The minimum direct gap and effective hole mass given below for 11 crystals that contain gallium were obtained from TASK calculations performed with VASP 6.6.1. All calculations used structures that had been relaxed beforehand with PBEsol.

```
crystal	structure	minimum direct gap (eV)	hole mass (mₑ)
NaGaS2	I-42d	4.6	0.8
AgGaS2	I-42d	2.3	0.6
GaCuS2	I-42d	1.9	0.6
CaGaInTe4	I-4	1.6	0.5
GaAuS2	I-42d	0.9	0.4
MgGaInTe4	I-4	2.2	0.3
LiGaHg2Te4	I-4	1.3	0.3
GaInCdTe4	I-4	2.0	0.3
GaInHgTe4	I-4	1.5	0.2
GaAgHg2Te4	I-4	0.4	0.1
GaCuHg2Te4	I-4	0.4	0.1
```

In most cases, a crystal whose effective hole mass is larger also has a minimum direct gap that is larger. A comparison of CaGaInTe4 and MgGaInTe4 runs against this tendency. CaGaInTe4 has the larger effective hole mass of the two (0.5 mₑ against 0.3 mₑ), while its minimum direct gap (1.6 eV) is smaller than that of MgGaInTe4 (2.2 eV). Another such case involves GaAuS2 and GaInCdTe4. Here GaAuS2 has the larger effective hole mass (0.4 mₑ versus 0.3 mₑ), whereas its minimum direct gap (0.9 eV) is smaller than that of GaInCdTe4 (2.0 eV). Taking the 4 entries that contain sulfur separately, we obtain a mean effective hole mass of 0.6 mₑ, against 0.3 mₑ for the rest of the table.